We calculate static permittivity and lattice parameter c for 8 crystals of space group P31m with PBE, running the unnamed code, and list the results below. We take the mean atomic mass from the formula, not from the calculations. The calculations say nothing about whether all these crystals can be made. Some exist only on paper.

| crystal | static relative permittivity | mean atomic mass (u) | c (Å) |
|---|---|---|---|
| Al6As5P | 11.4 | 47.29 | 6.5972 |
| AlGa5N6 | 10.5 | 38.30 | 5.2105 |
| Mg2Zn3CdSe3S3 | 9.4 | 57.52 | 6.7115 |
| Al5BN6 | 9.4 | 19.15 | 4.8643 |
| Mg3Zn3TeSe3S2 | 9.2 | 58.14 | 6.7473 |
| Al5GaN6 | 9.1 | 24.06 | 5.0625 |
| AlB5N6 | 8.1 | 13.76 | 4.3275 |
| Mg6Te2SeS3 | 7.8 | 48.02 | 6.8957 |

The static permittivity spans from 7.8 for Mg6Te2SeS3 to 11.4 for Al6As5P. For this set, knowing the mean atomic mass tells us little about the static permittivity. A close match in mean atomic mass (47.29 u for Al6As5P, 48.02 u for Mg6Te2SeS3) goes with a clear difference in static permittivity (11.4 against 7.8).